The table below lists the distance to the site's neighbours and change in volume per atom of 10 point defects in crystals that contain tantalum. All values were calculated with PBEsol using the unnamed code.

| crystal | crystal structure | defect | mean distance to neighbours (Å) | change in volume (%) |
|---|---|---|---|---|
| TaSi4C5 | R3m | 20% B | 1.989 | 4.101 |
| TaAlO4 | Pbcn | Nb-doped, cell of 48 atoms | 2.001 | 0.004 |
| TaSi2C3 | P3m1 | Sc-doped, cell of 48 atoms | 2.112 | 0.372 |
| TaVC2 | R-3m | Ti-doped, cell of 28 atoms | 2.158 | -0.824 |
| MgTa2O6 | P4_2/mnm | P-doped, cell of 36 atoms | 2.392 | 3.419 |
| Ta2O5 | Pmmn | 10% As | 2.539 | 9.334 |
| Ba5Ta4O15 | P-3m1 | Br-doped, cell of 24 atoms | 2.551 | 7.363 |
| Ta2Ni | I4/mcm | Zn-doped, cell of 24 atoms | 2.613 | 0.808 |
| TiTaSi4 | F222 | Ni-doped, cell of 36 atoms | 2.780 | -0.035 |
| TaAl3 | I4/mmm | Zr-doped, cell of 36 atoms | 2.840 | 1.071 |

For these crystals the distance to the site's neighbours does not follow the change in volume per atom in any clear way. Of all the crystals listed, Ta2O5 with 10% As has the largest change in volume per atom, at 9.334 %. The smallest change in volume per atom belongs to Ti-doped TaVC2, at -0.824 %.